For 9 crystals that contain silicon we calculated the volume per atom, transverse speed of sound and shear modulus with CHGNet 0.3.0 in the chgnet package, and the table collects those values. Unlike the other values, the mean atomic mass doesn't come from a calculation. The formula fixes it.

| crystal | structure | volume per atom (Å³) | transverse speed of sound (km/s) | shear modulus (GPa) | mean atomic mass (u) |
|---|---|---|---|---|---|
| ZnSiN2 | P3m1 | 10.8 | 3.22 | 48.47 | 30.4 |
| Si3GeC4 | P-43m | 10.8 | 3.55 | 49.36 | 25.6 |
| NiSi | P4/mmm | 11.1 | 2.53 | 41.45 | 43.4 |
| GeSiC2 | P-4m2 | 11.3 | 3.25 | 48.36 | 31.2 |
| Sc2Si2O7 | C2/m | 11.8 | 4.09 | 55.01 | 23.5 |
| Y2Si2O7 | C2/m | 13.4 | 3.60 | 50.51 | 31.5 |
| SiO2 | P3_221 | 13.8 | 3.97 | 37.98 | 20.0 |
| SiGe | rock salt | 17.5 | 2.15 | 22.12 | 50.4 |
| SiSn | zinc blende | 27.8 | 1.71 | 12.79 | 73.4 |

The shear modulus spans from 12.79 GPa for SiSn up to 55.01 GPa for Sc2Si2O7. If you sort by shear modulus, you'll see that the transverse speed of sound mostly goes up along with it, so a higher shear modulus tends to come with a higher transverse speed of sound. Against the trend, ZnSiN2 has a higher shear modulus than SiO2, 48.47 GPa against 37.98 GPa, and a transverse speed of sound that is lower, 3.22 km/s against 3.97 km/s.